## Point defects in crystals that contain arsenic: maximum gap near the Fermi level and change in volume per atom

The table below gives the maximum gap near the Fermi level and change in volume per atom of 14 point defects in crystals that contain arsenic, calculated with r2SCAN+D4 in the unnamed code.

| crystal | crystal structure | defect | max. gap near the Fermi level (eV) | change in volume (%) |
|---|---|---|---|---|
| Zn2AsHO5 | P-1 | Si-doped, cell of 36 atoms | 3.11 | −1.722 |
| AlGa2SbAs2 | P3m1 | 5.56% Zn | 0.22 | −0.320 |
| Al4SbAs2P | P-42m | Se-doped, cell of 64 atoms | 0.97 | 0.265 |
| Ga3AsP2 | Cm | Se-doped, cell of 36 atoms | 1.68 | 0.433 |
| Al4Ga2As3P3 | P3m1 | Mg-doped, cell of 48 atoms | 1.54 | 0.660 |
| AlGaBAs3 | P3m1 | In-doped, cell of 54 atoms | 0.47 | 0.989 |
| AlIn4As2P3 | R3m | S-doped, cell of 30 atoms | 0.69 | 1.164 |
| Mg2Si2AsP3 | C2 | 16.7% S | 1.20 | 1.378 |
| ZnInAsSe | R3m | Cd-doped, cell of 28 atoms | 0.64 | 1.430 |
| Ga7As3P4 | R3 | In-doped, cell of 28 atoms | 1.65 | 1.724 |
| Al2In2SbAs3 | Pmm2 | Te-doped, cell of 32 atoms | 0.61 | 2.181 |
| Ag3AsS4 | Pmn2_1 | Te-doped, cell of 32 atoms | 0.71 | 2.610 |
| In3AsP2 | P3m1 | Sb-doped, cell of 24 atoms | 0.51 | 2.677 |
| Mg2BiAsO6 | Cmcm | S-doped, cell of 40 atoms | 3.31 | 3.389 |

Of all the crystals listed, S-doped Mg2BiAsO6 has the largest maximum gap near the Fermi level (3.31 eV) and AlGa2SbAs2 with 5.56% Zn the smallest (0.22 eV). Knowing the change in volume per atom of a crystal here tells you little about its maximum gap near the Fermi level. The mean maximum gap near the Fermi level is 0.61 eV for the 4 crystals that contain indium and 1.49 eV for all the others.